This table holds the formation energy and volume per atom that I calculated for 9 crystals of space group I-4m2. The calculations were done with PBEsol in the unnamed code. Unlike the other values, the mean atomic mass follows from the formula alone. These calculations do not show whether all of these crystals can be made, and some of them exist only on paper.

```
crystal     mean atomic mass (u)  formation energy (eV/atom)  volume per atom (Å³)
GeAs2Te2S2                 77.40                        0.05                 23.86
RbCuAgBr4                  82.36                       -0.74                 34.27
GaGeSbTe4                 110.64                       -0.03                 28.46
Si4Pb                      63.91                        0.25                 23.24
KMnRuAs2                   68.99                       -0.35                 20.41
ScGeSbSe4                  79.32                       -0.67                 24.13
Ga3In2As5                  81.34                       -0.25                 24.80
YGa3Pt                     98.63                       -0.74                 17.76
Ge4Pb                      99.54                        0.16                 26.17
```

No clear connection between the formation energy and the mean atomic mass shows up in these results.